**The minimum optical phonon frequency, elastic constant C11 and Young's modulus of crystals that contain vanadium**

Using UPET 0.3.1 with PET-OMat-S, the minimum optical phonon frequency, elastic constant C11 and Young's modulus were calculated for each of 7 crystals that contain vanadium, and the table records the results.

| crystal | min. optical phonon at Γ (cm⁻¹) | C11 (GPa) | Young's modulus (GPa) |
|---|---|---|---|
| LaVZn2 (P4/mmm) | 91.37 | 57.7 | 56 |
| HfV (WC type) | 97.97 | 114.3 | 23 |
| VMoCl2F6 (Fm-3m) | 73.47 | 170.1 | 47 |
| Ba2VRuO6 (P4/mmm) | 101.28 | 247.4 | 223 |
| V2IrRuO6 (R3) | 172.62 | 230.8 | 114 |
| VAlHN2 (P-6m2) | 135.33 | 288.2 | 202 |
| V6GaPb (Pm-3) | 78.78 | 181.3 | 53 |

When the crystals were compared by Young's modulus and by elastic constant C11, a higher Young's modulus was mostly matched by a higher elastic constant C11. For LaVZn2 compared with VMoCl2F6, the tendency was reversed. The Young's modulus was 56 GPa against 47 GPa, while the elastic constant C11 was 57.7 GPa against 170.1 GPa, so LaVZn2 had the higher Young's modulus and still the lower elastic constant C11. The elastic constant C11 was highest for VAlHN2 and lowest for LaVZn2, with values of 288.2 GPa and 57.7 GPa.